## Sheets that contain sulfur and their calculated energy above the bulk, minimum direct gap and mean nearest-neighbour distance

For 9 sheets that contain sulfur we calculated the energy above the bulk, minimum direct gap and mean nearest-neighbour distance with LDA, using SIESTA 5.4.2, and the results are collected in the table below.

| crystal | form | energy above the bulk (J/m²) | minimum direct gap (eV) | mean nearest-neighbour distance (Å) |
|---|---|---|---|---|
| MoTeS | single layer | 0.407 | 1.543 | 2.51 |
| Mo2SeS3 | single layer | 0.272 | 1.750 | 2.41 |
| Sb2TeSeS | 2 layers | 0.465 | 0.412 | 2.86 |
| GaInS2 | 2 layers | 0.243 | 1.596 | 2.43 |
| HfS3 | 2 layers | 0.296 | 0.850 | 2.33 |
| Cu2WS4 | 3 layers | 0.331 | 1.906 | 2.24 |
| Sn2SeS3 | single layer | 0.291 | 1.036 | 2.60 |
| GaIn3S4 | 2 layers | 0.243 | 1.513 | 2.44 |
| In2SeS | 4 layers | 0.249 | 0.777 | 2.58 |

The mean energy above the bulk is 0.245 J/m² among the 3 crystals that contain indium and 0.344 J/m² among those that do not. Across this set, knowing the energy above the bulk of a crystal says little about its minimum direct gap.